For 7 crystals of space group P-43m that contain arsenic, I calculated the volume per atom, bulk modulus, density and Young's modulus with LDA, using GPAW. The values are collected below.

\begin{tabular}{lrrrr}
\hline
crystal & volume per atom (Å³) & bulk modulus (GPa) & density (g/cm³) & Young's modulus (GPa) \\
\hline
Cu3AsSe4 & 20.47 & 80 & 5.90 & 57.4 \\
Al4AsP3 & 20.63 & 87 & 2.77 & 116.5 \\
Si3As4 & 20.72 & 68 & 4.39 & 107.6 \\
Al4As3P & 21.78 & 79 & 3.47 & 108.5 \\
Ge3As4 & 22.14 & 59 & 5.54 & 83.7 \\
Sn3As4 & 26.19 & 45 & 5.94 & 62.6 \\
In4SbAs3 & 28.64 & 55 & 5.84 & 66.8 \\
\hline
\end{tabular}

There is a general tendency for the density to be lower in crystals whose Young's modulus is higher, with some departures. An exception is Sn3As4: its Young's modulus (62.6 GPa) is higher than that of Cu3AsSe4 (57.4 GPa), yet its density (5.94 g/cm³) is higher than that of Cu3AsSe4 (5.90 g/cm³).

Along Si3As4 107.6 GPa, Ge3As4 83.7 GPa, Sn3As4 62.6 GPa, where a single element moves down its group, each step gives a smaller Young's modulus. At the upper end of the Young's modulus values is Al4AsP3 with 116.5 GPa. At the lower end is Cu3AsSe4 with 57.4 GPa.